# Calculated bulk modulus, volume per atom and transverse speed of sound of crystals of three elements

Calculations with MACE-MPA-0 in MACE were carried out for 12 crystals of three elements, and the resulting bulk modulus, volume per atom and transverse speed of sound are collected below. The mean atomic mass follows directly from the formula of each crystal and is not a calculated result.

```
crystal   structure  bulk modulus (GPa)  volume per atom (Å³)  mean atomic mass (u)  transverse speed of sound (km/s)
TaNbAs4          Cm                 144                 18.14                    96                             3.018
In2Ni3Sn     P6/mmm                 105                 17.48                    87                             2.472
NbCo4W        F-43m                 239                 12.37                    85                             2.733
Nb2AsP        P-6m2                 184                 16.37                    73                             3.884
NbCo2Cu        P3m1                 141                 13.33                    69                             2.223
Hf3NbO8        Cmmm                 266                 10.81                    63                             3.302
Hf2ZnO5        Cmcm                 132                 13.76                    63                             2.620
Al4Ni3Pt         R3                 165                 13.01                    60                             3.110
VCrNi8         P4/m                 204                 11.14                    57                             3.297
Li4HgP2        R-3m                  36                 19.24                    41                             2.291
B4As3P        P-43m                 174                 13.29                    37                             4.227
Na2TeO4        Cmcm                  34                 16.16                    34                             2.147
```

For Hf3NbO8, a bulk modulus of 266 GPa is obtained, the highest in the table. The lowest, 34 GPa, is obtained for Na2TeO4. The bulk modulus and the transverse speed of sound tend to rise together, with a higher bulk modulus usually accompanied by a higher transverse speed of sound. An exception is seen for NbCo4W and B4As3P: NbCo4W has the higher bulk modulus of the two (239 GPa against 174 GPa), yet its transverse speed of sound is lower (2.733 km/s against 4.227 km/s). The 5 crystals that contain niobium have a mean bulk modulus of 195 GPa, the others one of 121 GPa.